## Computed net spin moment per atom, formation energy and volume per atom of crystals of three elements

The table below lists the net spin moment per atom, formation energy and volume per atom of 12 crystals of three elements, calculated with PBE+U in VASP 6.6.1. Unlike the other columns, the mean atomic mass was not calculated but taken from the formula.

| crystal | structure | net moment per atom (μB) | formation energy (eV/atom) | volume per atom (Å³) | mean atomic mass (u) |
|---|---|---|---|---|---|
| Ba2Mn6O13 | C2/m | 0.952 | -2.182 | 12.70 | 38.68 |
| RbV8O16 | P-1 | 0.360 | -2.485 | 12.28 | 29.96 |
| Rb2MnO3 | Cmce | 0.500 | -1.789 | 20.24 | 45.65 |
| Gd2ZnP3 | Pnma | 0.000 | -0.993 | 20.93 | 78.80 |
| K3GdF6 | P2_1/c | 0.700 | -3.580 | 19.91 | 38.85 |
| Mn2SO4 | Pnma | 0.000 | -1.846 | 14.47 | 29.42 |
| Gd3Ag4Ge4 | Immm | 0.000 | -0.517 | 20.91 | 108.52 |
| V7BiO12 | Cm | 0.700 | -2.326 | 11.18 | 37.88 |
| BaFe4O6 | C2/m | 0.000 | -1.712 | 12.40 | 41.52 |
| Gd3Al10Ga2 | Imm2 | 1.467 | -0.247 | 20.29 | 58.73 |
| InNi3F7 | Imma | 0.000 | -2.178 | 13.08 | 38.53 |
| Eu5CuPb3 | P6_3/mcm | 4.002 | -0.403 | 34.24 | 160.55 |

The lowest formation energy belongs to K3GdF6, at -3.580 eV/atom. The highest belongs to Gd3Al10Ga2, at -0.247 eV/atom. Crystals with a higher mean atomic mass mostly have a higher formation energy as well. K3GdF6 and Mn2SO4 go against this. The mean atomic mass of K3GdF6 is higher (38.85 u against 29.42 u), but its formation energy is lower than that of Mn2SO4 (-3.580 eV/atom against -1.846 eV/atom). K3GdF6 and InNi3F7 are a useful pair here: almost the same mean atomic mass (38.85 u versus 38.53 u), but a clearly different formation energy (-3.580 eV/atom versus -2.178 eV/atom).